### The effective hole mass and band gap of crystals of four elements

What follows is a table of 15 crystals of four elements together with their effective hole mass and band gap. The values are not measured but calculated, using PBE+D3(BJ) as implemented in VASP 6.6.1. All structures had first been relaxed with PBEsol, and the present calculations were carried out on these relaxed structures. The mean atomic mass in the table is not a result of the calculations but follows directly from the chemical formula. As is usual for PBE+D3(BJ), the band gaps obtained here are likely to be smaller than measured ones.

```
crystal       structure  mean atomic mass (u)  hole mass (mₑ)  band gap (eV)
La4AlGa3O12         R-3                 49.19             1.7            4.2
LaAl2BiO6        P4/nbm                 49.78             1.0            3.0
ZnHgS2O8             Pm                 38.17             1.7            2.3
Al2GaInN4         P-42m                 36.82             0.5            1.9
SiGe2SnO8          Imm2                 35.00             1.3            1.8
Cs2Pb2Br3Cl3       R-3m                102.63             0.2            1.7
GeSnSe3S             P1                 76.72             0.4            1.4
Al2GaAsP2            Cm                 43.43             0.3            1.4
LiInAg6S4          I222                 74.77             0.9            1.1
LiAgSe3C             Cc                 60.62             0.8            0.8
SrCdSbF          P4/nmm                 85.20             0.3            0.8
AlIn3Hg2Te8          C2                128.10             0.2            0.7
Zn3Hg2SeS4          R3m                 80.45             0.2            0.6
AlGa4SbAs4        I-4m2                 72.73             0.1            0.4
MgZn3TeS3          P3m1                 55.53             0.3            0.4
```

Averaged over the 4 crystals that contain oxygen, the band gap comes to 2.8 eV, compared with 1.0 eV for the remainder. A tendency can be seen between the two properties, in that a larger effective hole mass usually comes with a larger band gap. Compare LiAgSe3C and Cs2Pb2Br3Cl3. Although the effective hole mass of LiAgSe3C is larger (0.8 mₑ against 0.2 mₑ), its band gap (0.8 eV) is smaller than the 1.7 eV of Cs2Pb2Br3Cl3. The tendency is broken as well by MgZn3TeS3 and AlIn3Hg2Te8. Of the two, MgZn3TeS3 has the larger effective hole mass (0.3 mₑ against 0.2 mₑ), whereas its band gap is smaller: 0.4 eV for MgZn3TeS3 and 0.7 eV for AlIn3Hg2Te8.